# Maximum atomic spin moment and formation energy for a set of crystals that contain niobium

Listed here are 12 crystals that contain niobium together with their maximum atomic spin moment and formation energy, each obtained from a PBE calculation in VASP 6.6.1.

| crystal | structure | max. spin moment of an atom (μB) | formation energy (eV/atom) |
|---|---|---|---|
| TiNbV2O8 | Pm | 1.4 | -2.62 |
| NbV2FeO8 | C2/m | 3.3 | -2.18 |
| TaNb4CrN6 | P3m1 | 0.7 | -1.00 |
| NbFeSi | Pnma | 0.0 | -0.61 |
| Nb2CrPt9 | P6_3/mmc | 3.3 | -0.50 |
| Nb3Ni2Si | Fd-3m | 0.0 | -0.40 |
| TiNb3Ni12 | Pmm2 | 0.0 | -0.33 |
| Nb2Fe3Ge | P6_3/mmc | 1.7 | -0.29 |
| TaNb2Fe9 | P6_3mc | 2.6 | -0.12 |
| Nb3Co8 | C2/m | 0.9 | -0.09 |
| Nb2Co9Mo | P6_3mc | 1.6 | -0.05 |
| Nb4Zn7Cr2 | R-3m | 0.0 | -0.02 |

The maximum atomic spin moment does not follow the formation energy in any clear way here. Among these crystals, Nb4Zn7Cr2 has the highest formation energy, at -0.02 eV/atom, and TiNbV2O8 the lowest, at -2.62 eV/atom. These results do not establish that every crystal listed can be made. Some of them are known only from calculations.